The table gives calculated work function and density of states near the Fermi level for 8 films that contain nickel. The calculations were done in the unnamed code at the r2SCAN+rVV10 level. Before these calculations, the crystal structures had been relaxed with PBEsol.

| crystal | crystal structure | film | work function (eV) | DOS within 0.2 eV of the Fermi level (states/eV per atom) |
|---|---|---|---|---|
| Al3CoNi2(10-10) | P-3m1 | 17.5 Å | 4.5 | 0.6 |
| Co2Ni2Cu(10-11) | R-3m | 8.5 Å | 4.6 | 0.8 |
| Ni2SiGe(001) | P2_1 | 9.2 Å | 4.7 | 0.3 |
| FeNi(110) | P4/mmm | 8.7 Å | 4.7 | 0.7 |
| FeNi2(110) | I4/mmm | 5.2 Å | 4.8 | 0.9 |
| Co2NiSi6(100) | I4/mmm | 5.6 Å | 4.9 | 0.4 |
| NiPd(110) | P4/mmm | 11.3 Å | 5.0 | 1.2 |
| CoNiSi2(100) | P2_1 | 8.8 Å | 5.1 | 0.5 |

- Looking at the work function, the two ends are CoNiSi2(100) (5.1 eV) and Al3CoNi2(10-10) (4.5 eV).
- In this table we could not see any clear relation between the density of states near the Fermi level and the work function.
- For the 3 crystals in the table that contain silicon, the mean work function comes to 4.9 eV. For all the others it is 4.7 eV.